### Computed Fermi velocities for crystals of space group R-3m

For 16 crystals of space group R-3m, we calculated the Fermi velocities. The calculations used PBEsol and were carried out in FLEUR. Before these calculations, the structures had already been relaxed with PBE. The mean atomic mass needs no simulation. Each formula determines it.

```
crystal,mean atomic mass (u),mean Fermi velocity (×10⁵ m/s)
VCoN2,34.47,2.6
Al3Co,34.97,5.1
ZrVC2,41.55,4.0
AlCo,42.96,3.4
CaZrP2,48.31,5.8
FeCo2Ni,58.10,2.6
TaVB2,63.38,4.6
CaZrAs2,70.29,5.9
ZrHfC2,73.43,5.9
Ga2TeS,74.78,8.1
CoRu,80.00,4.1
HfTaC2,95.87,7.3
Cd2BiCl,117.31,6.9
AlAuTe2,119.79,7.1
Hg2SeS,128.05,5.1
TlPb,205.79,10.9
```

The mean atomic mass and the Fermi velocity mostly move together. A higher mean atomic mass usually comes with a higher Fermi velocity. Hg2SeS and Ga2TeS go against this tendency. Hg2SeS has the higher mean atomic mass, 128.05 u against 74.78 u. Yet its Fermi velocity is lower, 5.1 ×10⁵ m/s against 8.1 ×10⁵ m/s. Crystals that contain cobalt number 5 here. They have a mean Fermi velocity of 3.6 ×10⁵ m/s, while the others have one of 6.5 ×10⁵ m/s.